For 11 films that contain molybdenum, the work function, density of states near the Fermi level, surface energy and mean nearest-neighbour distance were calculated with PBEsol, using the unnamed plane-wave code. The table collects the results.

| crystal | crystal structure | film | work function (eV) | DOS within 0.2 eV of the Fermi level (states/eV per atom) | surface energy (J/m²) | mean nearest-neighbour distance (Å) |
|---|---|---|---|---|---|---|
| TaMoCN(11-20) | P-6m2 | 7.2 Å | 3.771 | 0.361 | 1.397 | 2.05 |
| Mo6C5(110) | C2/m | 13.2 Å | 4.038 | 0.439 | 2.116 | 2.04 |
| GaMo4Se8(001) | F-43m | 15.2 Å | 4.928 | 0.517 | 0.447 | 2.43 |
| Nb2Mo3(100) | C2/m | 19.4 Å | 4.111 | 0.629 | 3.217 | 2.66 |
| HfMoAs2(010) | Imm2 | 7.1 Å | 4.457 | 0.703 | 1.906 | 2.58 |
| TaW3Mo(010) | Fmm2 | 6.7 Å | 4.885 | 0.864 | 3.396 | 2.69 |
| W3Mo(010) | Cmmm | 4.5 Å | 4.617 | 0.991 | 3.323 | 2.58 |
| Ta6Mo(001) | C2/m | 21.7 Å | 3.855 | 1.091 | 3.060 | 2.75 |
| TiCoMo(010) | Ima2 | 11.7 Å | 3.770 | 1.187 | 2.901 | 2.44 |
| TiMo(100) | Cmmm | 7.8 Å | 3.723 | 1.217 | 2.691 | 2.57 |
| Ti3Al2Mo(10-10) | P-3m1 | 3.9 Å | 4.045 | 1.359 | 2.401 | 2.63 |

In general, the mean nearest-neighbour distance is larger where the surface energy is higher, though not in every case. TiCoMo(010) and HfMoAs2(010) go against the tendency. With 2.901 J/m² against 1.906 J/m², the surface energy of TiCoMo(010) is higher, while its mean nearest-neighbour distance, 2.44 Å, is smaller than that of HfMoAs2(010), 2.58 Å.